Density and volume per atom for a set of crystals that contain zirconium

For 14 crystals that contain zirconium, the table gives density and volume per atom. The values come from PBE calculations that I run in VASP 6.6.1. The mean atomic mass is not a calculated result. It follows from the formula alone.

| crystal | structure | mean atomic mass (u) | density (g/cm³) | volume per atom (Å³) |
|---|---|---|---|---|
| ZrO5 | P4/mmm | 28.54 | 3.49 | 13.59 |
| ScZr2F3 | P31m | 47.40 | 4.58 | 17.20 |
| ZrH5 | P6/mmm | 16.04 | 4.61 | 5.78 |
| ZrOF2 | P-3m1 | 36.30 | 4.75 | 12.70 |
| Zr3PN3 | Pm-3m | 49.52 | 5.31 | 15.49 |
| ZrH | Cccm | 46.12 | 5.84 | 13.12 |
| Zr2Cl | P4/nmm | 72.63 | 6.07 | 19.86 |
| Zr3S2 | P4/mbm | 67.56 | 6.31 | 17.77 |
| Zr2NbN3 | P-4m2 | 52.90 | 6.51 | 13.50 |
| Zr7Ge | Im-3m | 88.90 | 6.76 | 21.82 |
| Zr6RuGe | Pm-3 | 90.13 | 7.41 | 20.19 |
| ZrSb3 | Cu3Au type | 114.13 | 7.46 | 25.39 |
| Zr3Bi2F3 | R32 | 93.58 | 8.04 | 19.32 |
| ZrRu4Si | P4/mmm | 87.26 | 8.50 | 17.05 |

The volume per atom is largest for ZrSb3, at 25.39 Å³, and smallest for ZrH5, at 5.78 Å³. As a rule, though not a strict one, a crystal with a higher mean atomic mass also has a larger volume per atom. ZrH and ZrO5 go against this: ZrH has the higher mean atomic mass (46.12 u against 28.54 u), yet its volume per atom is smaller, 13.12 Å³ against 13.59 Å³.